For 10 crystals that contain nickel, the volume per atom, formation energy and density were calculated with PBE in the unnamed code. The results follow.

| crystal | structure | volume per atom (Å³) | formation energy (eV/atom) | density (g/cm³) |
|---|---|---|---|---|
| MnFeCoNi5 | P4/mmm | 11.2 | -0.005 | 8.565 |
| Fe3Co2Ni | P-3m1 | 11.5 | -0.005 | 8.252 |
| VNi4Mo | C2/m | 11.9 | -0.172 | 8.857 |
| NbCo2Ni | Pmm2 | 12.5 | -0.061 | 8.924 |
| CoNi2Si6 | I4/mmm | 13.1 | -0.424 | 4.853 |
| Ti3Ni4 | R-3 | 13.2 | -0.422 | 6.801 |
| NiS | rock salt | 13.2 | -0.217 | 5.689 |
| Al12Ni2Rh6IrRu3 | Fmm2 | 13.3 | -0.913 | 8.070 |
| Fe3NiAs8 | P2/m | 15.6 | -0.258 | 7.325 |
| Ni3Se2S | Cmcm | 17.4 | -0.173 | 5.807 |

Where the volume per atom is larger, the formation energy is mostly lower. Ni3Se2S and CoNi2Si6 depart from this. Ni3Se2S has the larger volume per atom (17.4 Å³ against 13.1 Å³), yet its formation energy is higher (-0.173 eV/atom against -0.424 eV/atom). No crystal in the table exceeds the volume per atom of Ni3Se2S, which is 17.4 Å³. None falls below that of MnFeCoNi5, which is 11.2 Å³.